Mean nearest-neighbour distances of crystals of space group P3m1

Using GPAW 26.7.0 with r2SCAN, the mean nearest-neighbour distances were calculated for 10 crystals of space group P3m1. The table below shows what came out. Unlike the other columns, the mean atomic mass needs no calculation of this kind. We can work it out from the formula alone.

```
crystal,mean nearest-neighbour distance (Å),mean atomic mass (u)
ZrTiVN3,2.14,39
Si2Ge,2.38,43
ScCuS2,2.35,43
Al3Ga2BAs6,2.36,57
Al3SbAs2,2.49,59
NaLi5Bi2,2.84,59
Zn2CdSe3,2.48,80
Al2CuPt2,2.49,102
ZnPb3Se2S2,2.65,114
InCuPdBi,2.69,123
```

In this table, a larger mean nearest-neighbour distance mostly comes with a higher mean atomic mass. We should read this as a tendency, since not every pair of crystals follows it. NaLi5Bi2 does not follow this pattern. Its mean nearest-neighbour distance of 2.84 Å is larger than the 2.49 Å of Al2CuPt2, yet its mean atomic mass, 59 u, is lower than that of Al2CuPt2 (102 u). The mean nearest-neighbour distance spans a range from 2.14 Å for ZrTiVN3 up to 2.84 Å for NaLi5Bi2. These are the smallest and largest values in the table. These results say nothing about whether each crystal can be made in practice. A few of them exist only on paper.